This table holds mean nearest-neighbour distance, work function and density of states near the Fermi level of 15 films with (001) faces, all worked out by calculation in the unnamed code with r2SCAN+SOC.

```
crystal        crystal structure                     film  mean nearest-neighbour distance (Å)  work function (eV)  DOS within 0.2 eV of the Fermi level (states/eV per atom)
YSc(001)                       –  10 Å, Sc at the surface                               3.3012                2.72                                                       2.57
Y(001)                         –   10 Å, Y at the surface                               3.4739                2.73                                                       2.30
Pd(001)                      fcc                   13.7 Å                               2.7529                5.09                                                       1.98
LaY(001)                       –  10 Å, La at the surface                               3.5168                2.91                                                       1.71
Pt(001)                      fcc                    7.9 Å                               2.7433                5.64                                                       1.62
Nb2W(001)                 I4/mmm                   14.6 Å                               2.7605                3.85                                                       0.96
Nb(001)                      bcc                    4.9 Å                               2.7366                3.62                                                       0.88
CaRu4Sn6(001)              I-42m                    9.8 Å                               2.6692                4.69                                                       0.72
HfTi4N4(001)                I4/m                    8.4 Å                               2.0491                2.77                                                       0.45
InTe(001)              rock salt                   15.7 Å                               3.0788                4.43                                                       0.43
AlAuHg(001)                    –   9 Å, Hg at the surface                               2.8063                4.68                                                       0.37
AlAu2(001)                     –   9 Å, Au at the surface                               2.7129                4.78                                                       0.33
HfTa2C3(001)              I4/mmm                   20.2 Å                               2.2007                3.54                                                       0.31
ThB12(001)                 Fm-3m                   11.3 Å                               1.7849                4.96                                                       0.27
HfC(001)               rock salt                   11.6 Å                               2.2737                4.10                                                       0.12
```

The tendency is for the density of states near the Fermi level to be higher in crystals whose mean nearest-neighbour distance is larger. One exception: InTe(001) has a larger mean nearest-neighbour distance than Pt(001), 3.0788 Å against 2.7433 Å, but a lower density of states near the Fermi level, 0.43 states/eV per atom against 1.62 states/eV per atom.